**Calculated distance to the site's neighbours, change in volume per atom and substitution energy of gold-doped crystals**

The distance to the site's neighbours, change in volume per atom and substitution energy of 9 gold-doped crystals were calculated with PET-OMat-S in UPET, and the results are collected in the following table.

| crystal | crystal structure | defect | mean distance to neighbours (Å) | change in volume (%) | substitution energy (eV) |
|---|---|---|---|---|---|
| NaPd3 | I4/mmm | Au-doped, cell of 32 atoms | 2.8641 | 0.633 | −0.4 |
| Pd2Si | P-62m | Au-doped, cell of 27 atoms | 2.5294 | 0.834 | 1.2 |
| CdZnS2 | R3m | Au-doped, cell of 28 atoms | 2.5446 | 0.922 | 2.2 |
| Cu3Pt | Cu3Au type | Au-doped, cell of 32 atoms | 2.6963 | 1.552 | 0.3 |
| MoN | P6_3/mmc | Au-doped, cell of 32 atoms | 2.3611 | 1.771 | 5.3 |
| NiCuSi | half-Heusler | Au-doped, cell of 24 atoms | 2.4569 | 2.179 | 0.4 |
| BeF2 | P6_222 | Au-doped, cell of 27 atoms | 2.1456 | 2.258 | 7.9 |
| CoSi2 | fluorite | Au-doped, cell of 24 atoms | 2.5225 | 4.206 | 1.7 |
| GeO2 | P4_2/mnm | Au-doped, cell of 24 atoms | 2.0389 | 4.516 | 6.2 |

The change in volume per atom is largest for Au-doped GeO2, at 4.516 %, and smallest for Au-doped NaPd3, at 0.633 %. As a rule, though not without exceptions, a larger distance to the site's neighbours goes together with a smaller change in volume per atom in this table. One exception is Au-doped Cu3Pt compared with Au-doped Pd2Si. Its distance to the site's neighbours of 2.6963 Å exceeds the 2.5294 Å of Au-doped Pd2Si, while its change in volume per atom of 1.552 % is larger than the 0.834 % of Au-doped Pd2Si.

The defect energies are for neutral defects, with atoms exchanged with the pure elements.